### Bulk modulus and elastic constant C13 of crystals of three elements

For 14 crystals of three elements I calculated the bulk modulus and elastic constant C13 with MACE-MPA-0 in MACE 0.3.16. The results are in the table that follows. The mean atomic mass in the table is not a calculated result. It follows directly from the chemical formula.

| crystal | structure | bulk modulus (GPa) | C13 (GPa) | mean atomic mass (u) |
|---|---|---|---|---|
| In3Te2S | P-3m1 | 32 | 22 | 105.29 |
| LaGa5Co | P4/mmm | 74 | 40 | 78.07 |
| Cd2SeS | P-4m2 | 44 | 40 | 83.96 |
| Al4As3P | I-42m | 89 | 72 | 45.46 |
| ScTi6Nb | P-6m2 | 128 | 85 | 53.13 |
| MgZn3O4 | P3m1 | 128 | 92 | 35.56 |
| ZrCrN2 | P4/mmm | 218 | 115 | 42.81 |
| Co3Ni2Si10 | R-3m | 184 | 122 | 38.34 |
| Ti2CuRh | P4/mmm | 144 | 136 | 65.55 |
| ZrWC2 | P3m1 | 192 | 141 | 74.77 |
| Al5CoNi4 | P4/m | 174 | 149 | 42.86 |
| Nb2MnFe | P4/mmm | 208 | 151 | 74.15 |
| SiGeO4 | P-42_1m | 244 | 168 | 27.45 |
| Zr2GeO6 | P-3m1 | 218 | 186 | 39.01 |

No crystal in the table exceeds Zr2GeO6 in elastic constant C13 (186 GPa), and none falls below In3Te2S (22 GPa). Crystals with a higher elastic constant C13 tend to have a higher bulk modulus as well, though not in every case.

Not every crystal fits. Compared with ZrCrN2, Al5CoNi4 has a higher elastic constant C13 (149 GPa versus 115 GPa) but a lower bulk modulus (174 GPa versus 218 GPa). Crystals that contain oxygen (3 of them) average 149 GPa in elastic constant C13, while the remaining ones average 98 GPa.